Here are the band gaps of 13 crystals that contain zirconium, as obtained from PBEsol calculations with VASP. These runs start from structures that had already been relaxed with PBE. The mean atomic mass follows from the formula alone and was not computed.

```
crystal      structure  mean atomic mass (u)  band gap (eV)
Zr2TiSi3O12         P2                    28          4.085
Zr2HfSiO8          I-4                    43          4.057
ZrO2          P4_2/nmc                    41          3.963
Sr2ZrSnO6         C2/m                    48          3.751
Ba3ZrHf2O9       P-3m1                    67          3.287
BaSrZr2O6         Pmm2                    50          3.164
NaZrTiBiO6          Cm                    47          3.063
LuZrAu2Pt2          Cm                   175          0.000
ZrTi3Si4            Cc                    43          0.000
Zr5Ta3Si8         Pmm2                    76          0.000
Zr10CuAuSn6      P-31m                   105          0.000
ZrCu6Mo           Pmm2                    71          0.000
ZrHfN2           P-6m2                    74          0.000
```

The mean atomic mass and the band gap tend to move in opposite directions in this table. Ba3ZrHf2O9 and ZrTi3Si4 go against this: the mean atomic mass of Ba3ZrHf2O9 is higher (67 u against 43 u), yet its band gap is larger (3.287 eV against 0.000 eV). The mean band gap is 3.624 eV among the 7 crystals that contain oxygen and 0.000 eV among the others.